The table below lists the volume per atom and formation energy of 8 crystals of space group P321, all calculated with SevenNet-l3i5 in SevenNet 0.13.0.

\begin{tabular}{lrr}
\hline
crystal & volume per atom (Å³) & formation energy (eV/atom) \\
\hline
Si3Sn2C & 20.90 & 0.300 \\
LiAu2F6 & 14.85 & -1.366 \\
Si3GeO8 & 16.68 & -2.488 \\
SiGeO4 & 17.23 & -2.187 \\
Mg4Ta2O9 & 11.50 & -2.711 \\
SnSiO4 & 19.92 & -2.007 \\
TaNbN2 & 11.71 & -1.135 \\
Si3SnC2 & 14.92 & 0.331 \\
\hline
\end{tabular}

Si3SnC2 has the highest formation energy in the table, 0.331 eV/atom, and Mg4Ta2O9 the lowest formation energy, -2.711 eV/atom. Plotting the formation energy against the volume per atom for these crystals would give a scatter with no clear trend. The 4 crystals that contain oxygen have a mean formation energy of -2.348 eV/atom, against -0.468 eV/atom for the rest.